## Crystals that contain arsenic, shear modulus and basal-plane thermal expansion coefficient at 300 K from calculation

For 13 crystals that contain arsenic, the shear modulus and basal-plane thermal expansion coefficient at 300 K given below were calculated with PET-OMAD-S using UPET.

| crystal | structure | shear modulus (GPa) | basal-plane thermal expansion coefficient at 300 K (×10⁻⁶/K) |
|---|---|---|---|
| Na3As | P6_3/mmc | 13.9 | 41.65 |
| KSnAs | P6_3mc | 15.3 | 5.34 |
| In2SbAs | P3m1 | 19.9 | 9.59 |
| In2AsP | P3m1 | 27.0 | 4.55 |
| SrCd2As2 | P-3m1 | 28.5 | 12.33 |
| BaAgAs | P6_3/mmc | 29.3 | 8.65 |
| Li3As | P6_3/mmc | 30.0 | 23.44 |
| Al2InAs3 | P3m1 | 30.6 | 4.17 |
| Ca2As | I4/mmm | 31.6 | 29.66 |
| Al2AsP | R-3m | 43.3 | 30.53 |
| AlB2As3 | I-4m2 | 62.1 | -1.68 |
| TaSiAs | P4/nmm | 94.7 | 8.85 |
| VAs | NiAs type | 97.9 | 15.30 |

The basal-plane thermal expansion coefficient at 300 K ranges from -1.68 ×10⁻⁶/K for AlB2As3 to 41.65 ×10⁻⁶/K for Na3As. Here basal-plane thermal expansion coefficient at 300 K gives no clear indication of shear modulus. For the 3 crystals that contain indium, the mean basal-plane thermal expansion coefficient at 300 K is 6.10 ×10⁻⁶/K, against 17.41 ×10⁻⁶/K for the others.